For 8 crystals of the CdI2 type the formation energy, band gap and lattice parameter c were computed with r2SCAN+rVV10, using VASP, and the results are listed below.

| crystal | formation energy (eV/atom) | band gap (eV) | c (Å) |
|---|---|---|---|
| PdO2 | −0.5220 | 1.09 | 4.10 |
| HfO2 | −3.6719 | 4.97 | 4.53 |
| RhTe2 | −0.4393 | 0.00 | 5.43 |
| IrTe2 | −0.3199 | 0.00 | 5.45 |
| CrSe2 | −0.6439 | 0.00 | 5.66 |
| SnCl2 | −1.0992 | 2.22 | 5.69 |
| Se2C | 1.4388 | 0.00 | 6.11 |
| HfSe2 | −1.5564 | 0.81 | 6.21 |

Of all the entries, Se2C comes out with the highest formation energy (1.4388 eV/atom) and HfO2 with the lowest (−3.6719 eV/atom). Crystals with a higher formation energy tend to have a smaller band gap, though this is a tendency rather than a strict rule. PdO2 goes against this. Its formation energy is higher than that of CrSe2 (−0.5220 eV/atom against −0.6439 eV/atom), yet its band gap is larger (1.09 eV against 0.00 eV).